Here we have 15 crystals of space group F-43m, and the table gives their mean nearest-neighbour distance, Fermi velocity and formation energy as we calculate them with PBE in Quantum ESPRESSO 7.5.

```json
[
  {"crystal": "CoCu2Au", "mean nearest-neighbour distance (Å)": 2.5954, "mean Fermi velocity (×10⁵ m/s)": 1.69, "formation energy (eV/atom)": 0.212},
  {"crystal": "VFeCoGe", "mean nearest-neighbour distance (Å)": 2.4874, "mean Fermi velocity (×10⁵ m/s)": 1.86, "formation energy (eV/atom)": -0.224},
  {"crystal": "CoNi2Pd", "mean nearest-neighbour distance (Å)": 2.5197, "mean Fermi velocity (×10⁵ m/s)": 2.17, "formation energy (eV/atom)": 0.153},
  {"crystal": "AlCoNiCu", "mean nearest-neighbour distance (Å)": 2.4782, "mean Fermi velocity (×10⁵ m/s)": 2.24, "formation energy (eV/atom)": -0.156},
  {"crystal": "AlNiCuRh", "mean nearest-neighbour distance (Å)": 2.5452, "mean Fermi velocity (×10⁵ m/s)": 3.35, "formation energy (eV/atom)": -0.354},
  {"crystal": "ZrVMnOs", "mean nearest-neighbour distance (Å)": 2.6845, "mean Fermi velocity (×10⁵ m/s)": 3.72, "formation energy (eV/atom)": -0.227},
  {"crystal": "GaNiCuPt", "mean nearest-neighbour distance (Å)": 2.5781, "mean Fermi velocity (×10⁵ m/s)": 5.32, "formation energy (eV/atom)": -0.334},
  {"crystal": "GaNiCuPd", "mean nearest-neighbour distance (Å)": 2.5689, "mean Fermi velocity (×10⁵ m/s)": 5.54, "formation energy (eV/atom)": -0.315},
  {"crystal": "AlNiCuPt", "mean nearest-neighbour distance (Å)": 2.5748, "mean Fermi velocity (×10⁵ m/s)": 6.37, "formation energy (eV/atom)": -0.439},
  {"crystal": "Li2InNi", "mean nearest-neighbour distance (Å)": 2.6908, "mean Fermi velocity (×10⁵ m/s)": 6.66, "formation energy (eV/atom)": -0.207},
  {"crystal": "Cu2AuPt", "mean nearest-neighbour distance (Å)": 2.6747, "mean Fermi velocity (×10⁵ m/s)": 7.61, "formation energy (eV/atom)": 0.011},
  {"crystal": "LiInCdNi", "mean nearest-neighbour distance (Å)": 2.7642, "mean Fermi velocity (×10⁵ m/s)": 8.69, "formation energy (eV/atom)": -0.203},
  {"crystal": "Li2CuGe", "mean nearest-neighbour distance (Å)": 2.5819, "mean Fermi velocity (×10⁵ m/s)": 9.17, "formation energy (eV/atom)": -0.327},
  {"crystal": "Li2AgSn", "mean nearest-neighbour distance (Å)": 2.8569, "mean Fermi velocity (×10⁵ m/s)": 9.89, "formation energy (eV/atom)": -0.375},
  {"crystal": "Cu2AgPb", "mean nearest-neighbour distance (Å)": 2.8433, "mean Fermi velocity (×10⁵ m/s)": 10.06, "formation energy (eV/atom)": 0.278}
]
```

Of all these crystals, AlNiCuPt shows the lowest formation energy at −0.439 eV/atom, while Cu2AgPb reaches 0.278 eV/atom, the highest formation energy here. Sorting by formation energy doesn't sort the crystals by Fermi velocity in any clear way. Group the 4 crystals that contain cobalt together, and their mean formation energy comes to −0.004 eV/atom. The rest come to −0.227 eV/atom.